The table lists the density of states near the Fermi level and work function of 11 films that contain nitrogen, calculated with PBEsol in VASP 6.6.1. All structures had been relaxed with PBE prior to these calculations.

```
crystal	crystal structure	film	DOS within 0.2 eV of the Fermi level (states/eV per atom)	work function (eV)
MgHf2IN3(110)	P4/mmm	11.2 Å	0.299	4.86
VN(11-20)	WC type	8.2 Å	0.655	4.16
Ti2CN(11-20)	R-3m	9.1 Å	0.468	3.72
Ti2NbCN2(10-10)	P-3m1	5.3 Å	0.793	3.96
ZrHfN2(001)	I4_1/amd	6.8 Å	0.360	2.36
HfN(001)	rock salt	11.3 Å	0.319	2.44
NbN(11-20)	NiAs type	9.0 Å	0.423	3.96
TaNbN(100)	P4/nmm	6.3 Å	0.798	3.70
W2MoN3(010)	Cm	8.6 Å	0.557	4.54
Zr3CN2(001)	Immm	9.9 Å	0.435	2.64
TiMo2N3(11-20)	–	9 Å, Ti at the surface	0.457	3.77
```

No correlation between density of states near the Fermi level and work function can be identified from these values.